In this exercise we look at 16 crystals that contain antimony. For each one, the mean nearest-neighbour distance, density and minimum direct gap were calculated with LDA, using SIESTA.

| crystal | mean nearest-neighbour distance (Å) | density (g/cm³) | minimum direct gap (eV) |
|---|---|---|---|
| BSb (zinc blende) | 2.2601 | 6.193 | 3.05 |
| YPtSb (half-Heusler) | 2.8138 | 9.821 | 0.64 |
| Bi3SbTe3S3 (R3m) | 2.9164 | 7.238 | 0.45 |
| ScGe2SbSe5 (P3m1) | 2.7113 | 5.672 | 0.65 |
| BiSbS3 (C2/m) | 2.6046 | 6.160 | 0.17 |
| Ga2SbP (P-4m2) | 2.4519 | 5.088 | 0.17 |
| ZrIrSb (half-Heusler) | 2.7130 | 10.943 | 1.86 |
| Al5SbAs2P2 (R3m) | 2.4205 | 3.409 | 0.78 |
| B2SbAs (R3m) | 2.1155 | 5.772 | 1.67 |
| Sb2S3 (Pnma) | 2.5864 | 4.914 | 0.99 |
| BaCa2Sb2 (P-3m1) | 3.1710 | 4.222 | 1.55 |
| AgSbSe2 (P3m1) | 2.5975 | 5.736 | 0.39 |
| ZnSb (Pbca) | 2.5956 | 6.797 | 0.50 |
| InBi2SbS6 (R3m) | 2.7077 | 6.010 | 0.40 |
| Sb2CO5 (Imm2) | 1.7331 | 5.563 | 1.07 |
| Al2GaSb3 (Imm2) | 2.6433 | 4.728 | 1.00 |

If we sort the crystals by mean nearest-neighbour distance, the minimum direct gap values come out in no recognisable order. Look at ZrIrSb next to InBi2SbS6: a mean nearest-neighbour distance of 2.7130 Å against 2.7077 Å is hardly a difference, but a minimum direct gap of 1.86 eV against 0.40 eV clearly is.